For 11 crystals of space group R-3, we calculated the Debye temperature, minimum optical phonon frequency and Young's modulus. The calculations used PBEsol and were carried out in the unnamed code.

```
crystal,elastic Debye temperature (K),min. optical phonon at Γ (cm⁻¹),Young's modulus (GPa)
NbGaCl6,165.40,37,16
Ag6TeO6,203.75,51,47
La2TiPbO6,330.49,77,111
V6Mo,382.20,161,144
Y2ZnNiO6,431.90,119,136
MnCdC2O6,451.29,113,106
In2CdSiO6,477.16,96,185
Al6Ru,547.38,142,175
ScGaO3,609.17,169,217
Li2NbSbO6,663.96,123,245
MgNiO3,693.27,268,232
```

Crystals with a higher Debye temperature tend to have a higher Young's modulus as well. Compare MnCdC2O6 with V6Mo. The Debye temperature is 451.29 K for MnCdC2O6 and 382.20 K for V6Mo. The Young's modulus is 106 GPa for MnCdC2O6 and 144 GPa for V6Mo. So MnCdC2O6 has the higher Debye temperature but the lower Young's modulus. MgNiO3 has the highest Debye temperature in the table. The lowest belongs to NbGaCl6.